### Crystals of three elements: calculated density of states near the Fermi level and Fermi velocity

Calculations with PBEsol, run in ABINIT 10.8.3, gave the density of states near the Fermi level and Fermi velocity of 7 crystals of three elements, which are listed in the table. All structures used here had first been relaxed with LDA.

```
crystal  structure  DOS within 0.2 eV of the Fermi level (states/eV per atom)  mean Fermi velocity (×10⁵ m/s)
AuHgPd2    Heusler                                                      0.293                           8.083
TiCo2Sn    Heusler                                                      0.450                           2.597
CdCuO2        P3m1                                                      0.736                           1.885
ZnCuO2        P3m1                                                      0.627                           2.249
MgCuO2       P-6m2                                                      0.430                           3.076
TiCo2Bi    Heusler                                                      1.317                           1.608
CuHgO2        P3m1                                                      0.757                           1.988
```

The Fermi velocity ranged from 1.608 ×10⁵ m/s for TiCo2Bi to 8.083 ×10⁵ m/s for AuHgPd2, so these two crystals had the lowest and the highest Fermi velocity in the set. Across the table, the density of states near the Fermi level was generally lower for crystals whose Fermi velocity was higher. Against this tendency, CuHgO2 had a higher Fermi velocity than CdCuO2 (1.988 ×10⁵ m/s against 1.885 ×10⁵ m/s) but a density of states near the Fermi level that was higher (0.757 states/eV per atom against 0.736 states/eV per atom).